## Calculated density and mean nearest-neighbour distance of crystals that contain palladium

For a first look at crystals that contain palladium, the table shows the density and mean nearest-neighbour distance of 20 of them, as calculated with PBE in VASP. The mean atomic mass is worked out from the formula, not from the calculations.

| crystal | structure | mean atomic mass (u) | density (g/cm³) | mean nearest-neighbour distance (Å) |
|---|---|---|---|---|
| Au2PdPt12 | C2/m | 189 | 19.83 | 2.7992 |
| MgPd3 | I4/mmm | 86 | 9.13 | 2.7952 |
| Pd2Pt | I4/mmm | 136 | 14.69 | 2.7883 |
| Au3Pd3Sn2 | Pm | 143 | 13.24 | 2.7631 |
| PdRh | Pmmn | 105 | 11.86 | 2.6890 |
| Zn3Al2Pd3 | Pmm2 | 71 | 8.00 | 2.6704 |
| Pd6GeBi | R-3m | 115 | 11.49 | 2.6483 |
| FeNiPdPt | Cmmm | 104 | 12.62 | 2.6018 |
| GaInCu2Pd2 | P-6m2 | 87 | 9.59 | 2.5811 |
| NaPdSi2 | Cmcm | 46 | 4.17 | 2.5728 |
| Pd3Bi2S2 | C2/m | 114 | 8.72 | 2.4893 |
| CoPdSi2 | P4/mmm | 55 | 7.36 | 2.4806 |
| Pd2SiGe | P2_1/c | 78 | 8.22 | 2.4793 |
| Fe4Pd | R-3m | 66 | 8.63 | 2.4724 |
| PdIrGe | P4/nmm | 124 | 12.79 | 2.4452 |
| Pd4Se5S3 | R3 | 76 | 6.52 | 2.3794 |
| SrCePdO4 | I4mm | 57 | 6.48 | 2.1013 |
| Fe4NiPd3B8 | Cm | 43 | 8.08 | 1.9817 |
| Co2PdPtO4 | P2/m | 60 | 9.53 | 1.9359 |
| Co4NiPdPt2O8 | C2/m | 57 | 9.23 | 1.9199 |

There is a tendency here: a higher density usually goes along with a higher mean atomic mass. Here is one case that does not fit: the density is 9.23 g/cm³ for Co4NiPdPt2O8 and 6.52 g/cm³ for Pd4Se5S3, while the mean atomic mass is 57 u for Co4NiPdPt2O8 and 76 u for Pd4Se5S3, so Co4NiPdPt2O8 has the lower mean atomic mass of the two. You might expect the crystal with heavier atoms to be denser. For Pd4Se5S3 and Co4NiPdPt2O8 it goes the other way, because the atoms of Pd4Se5S3 take up more room (19.44 Å³ against 10.33 Å³). Density is simply mean atomic mass divided by volume per atom, so the volume wins here. Of all the crystals in the table, Au2PdPt12 has the highest density, 19.83 g/cm³, and NaPdSi2 has the lowest, 4.17 g/cm³.